### A look at density of states near the Fermi level and work function in films with (001) faces

None of the values below were measured. The density of states near the Fermi level and work function of these 9 films with (001) faces were calculated with rev-vdW-DF2 in VASP. The atoms sit where a prior relaxation with PBEsol placed them.

| crystal | crystal structure | film | DOS within 0.2 eV of the Fermi level (states/eV per atom) | work function (eV) |
|---|---|---|---|---|
| TiSi(001) | Pnma | 5.0 Å | 1.3 | 4.518 |
| Hf2Au(001) | I4/mmm | 17.3 Å | 1.1 | 4.218 |
| TaW2(001) | Fmmm | 6.8 Å | 0.9 | 5.073 |
| Th2SbAs(001) | – | 13 Å, As at the surface | 0.8 | 3.384 |
| TaNbW(001) | – | 14 Å, Nb at the surface | 0.7 | 4.876 |
| Th2SnSb(001) | – | 13 Å, Sn at the surface | 0.7 | 4.115 |
| TaReW(001) | – | 14 Å, Re at the surface | 0.6 | 4.902 |
| TaWMo(001) | – | 14 Å, Mo at the surface | 0.6 | 4.700 |
| HfC(001) | rock salt | 11.5 Å | 0.1 | 4.439 |

- Set side by side, the densities of states near the Fermi level and work functions in the table do not follow each other in any obvious way.
- For work function, the 4 crystals that contain tantalum average 4.888 eV, against 4.135 eV for the others.
- Looking at work function alone, TaW2(001) leads with 5.073 eV, and Th2SbAs(001) trails with 3.384 eV.